**Table of band gap, effective electron mass and effective hole mass for crystals of space group R3m that contain selenium**

This table holds the band gap, effective electron mass and effective hole mass of 9 crystals of space group R3m that contain selenium. The numbers come from PBE calculations run in VASP. No calculation is needed for the mean atomic mass. The formula gives it.

| crystal | band gap (eV) | mean atomic mass (u) | electron mass (mₑ) | hole mass (mₑ) |
|---|---|---|---|---|
| Zn5SeS4 | 1.458 | 53.41 | 0.15 | 0.39 |
| Mg6CdTe5Se2 | 1.313 | 75.30 | 0.17 | 0.39 |
| Mg2Hg3SeS4 | 0.356 | 85.76 | 0.06 | 0.18 |
| Cd8TeSe4S3 | 0.417 | 89.93 | 0.06 | 0.18 |
| HfSeS | 0.341 | 96.51 | 0.27 | 0.34 |
| Cd2Pb3SeS4 | 0.858 | 105.36 | 0.19 | 0.59 |
| LaTlSeS | 1.929 | 113.58 | 0.83 | 0.41 |
| ZnPb3Se3S | 0.943 | 119.49 | 0.32 | 0.58 |
| Zn2Pb2Te3Se | 0.783 | 125.87 | 0.46 | 0.56 |

As a rule, a larger effective electron mass comes with a higher mean atomic mass. There may be exceptions. The trend is not strict. For Mg6CdTe5Se2 the effective electron mass is 0.17 mₑ, for Cd8TeSe4S3 it is 0.06 mₑ. So Mg6CdTe5Se2 has the larger effective electron mass. But the mean atomic mass of Mg6CdTe5Se2 (75.30 u) is lower than that of Cd8TeSe4S3 (89.93 u). Measured band gaps are usually larger than those from PBE. Keep in mind that some of these crystals exist only on paper. Calculations like these cannot tell whether all of them can be made.